The defect formation energy and density of states near the Fermi level shown for these 10 point defects in crystals that contain oxygen are calculated values, obtained with PBEsol in Quantum ESPRESSO 7.5.

| crystal | crystal structure | defect | defect formation energy (eV) | DOS within 0.4 eV of the Fermi level (states/eV per atom) |
|---|---|---|---|---|
| TiWO4 | P-42_1m | Ti-on-W antisite, cell of 24 atoms | -3.7 | 0.431 |
| RhO2 | P4_2/mnm | B interstitial, cell of 25 atoms | -2.4 | 0.482 |
| Ga2CO | P3m1 | Li interstitial, cell of 37 atoms | -0.6 | 0.095 |
| IrO2 | rutile | H interstitial, cell of 25 atoms | 0.1 | 0.436 |
| Zr4O | Pm-3m | Zr vacancy (14-fold site), cell of 39 atoms | 0.9 | 0.837 |
| Hf2CO | R-3m | Hf vacancy, cell of 27 atoms | 2.5 | 0.247 |
| RuO2 | P4_2/mnm | N interstitial, cell of 25 atoms | 3.6 | 0.553 |
| Sr2TiNbO6 | P4/mmm | C interstitial, cell of 31 atoms | 4.3 | 0.154 |
| Ti2CO | R-3m | C interstitial, cell of 29 atoms | 4.6 | 0.383 |
| TiO | C2/m | O vacancy (site 1 of 3), cell of 29 atoms | 6.6 | 0.492 |

As far as this table goes, density of states near the Fermi level and defect formation energy appear unrelated. Of all the crystals listed, the O vacancy in TiO has the highest defect formation energy (6.6 eV) and the Ti-on-W antisite in TiWO4 the lowest defect formation energy (-3.7 eV).